## Calculated minimum direct gap and ionisation energy of films with (001) faces that contain oxygen

This table gives calculated minimum direct gap and ionisation energy for 10 films with (001) faces that contain oxygen. The calculations used LDA and were run in SIESTA. Before the calculations, each structure was relaxed with PBEsol.

```
crystal,crystal structure,film,minimum direct gap (eV),ionisation energy (eV)
MgGeO3(001),C2/m,6.2 Å,2.81,7.23
MgZnO2(001),I4_1/amd,8.5 Å,2.89,4.87
Al2Ga2GeO8(001),C2/m,15.2 Å,1.34,7.02
HfSO(001),P2_13,11.3 Å,2.08,5.16
ZrTiO4(001),C2/m,14.4 Å,2.74,6.25
SnO2(001),P4_2/mnm,4.8 Å,0.58,6.36
ZnWO4(001),P2/c,7.4 Å,2.04,7.70
YNbO4(001),P2/c,7.9 Å,3.65,7.35
Al2O3(001),C2/m,16.4 Å,2.84,6.97
HfTiO4(001),P2_1,10.1 Å,2.61,4.66
```

The minimum direct gap is largest for YNbO4(001) (3.65 eV) and smallest for SnO2(001) (0.58 eV). In this set, the ionisation energy and the minimum direct gap seem to vary independently of each other. ZrTiO4(001) and SnO2(001) have nearly the same ionisation energy (6.25 eV and 6.36 eV) but clearly different minimum direct gap (2.74 eV and 0.58 eV).